We calculate the band gap and mean nearest-neighbour distance of 6 films that contain antimony with PBE+D3(BJ) in SIESTA and collect the values in the table below.

<table>
<tr><th>crystal</th><th>crystal structure</th><th>film</th><th>band gap (eV)</th><th>mean nearest-neighbour distance (Å)</th></tr>
<tr><td>Ba2LaSbO6(010)</td><td>C2/m</td><td>6.1 Å</td><td>2.270</td><td>2.190</td></tr>
<tr><td>AlGaSbAs(11-20)</td><td>P3m1</td><td>4.2 Å</td><td>1.646</td><td>2.500</td></tr>
<tr><td>MgSiSb2(010)</td><td>Pna2_1</td><td>4.5 Å</td><td>0.846</td><td>2.599</td></tr>
<tr><td>GaInSb2(11-20)</td><td>P3m1</td><td>6.7 Å</td><td>0.612</td><td>2.730</td></tr>
<tr><td>AlInBiSb(11-20)</td><td>R3m</td><td>4.6 Å</td><td>1.038</td><td>2.739</td></tr>
<tr><td>Ba2AgSb(110)</td><td>Heusler</td><td>11.8 Å</td><td>0.187</td><td>3.500</td></tr>
</table>

In most pairs of crystals, the one with the larger band gap has the smaller mean nearest-neighbour distance. Compare AlInBiSb(11-20) with MgSiSb2(010): AlInBiSb(11-20) has the larger band gap (1.038 eV versus 0.846 eV) but the larger mean nearest-neighbour distance (2.739 Å versus 2.599 Å). The mean nearest-neighbour distance peaks at 3.500 Å for Ba2AgSb(110) and bottoms out at 2.190 Å for Ba2LaSbO6(010).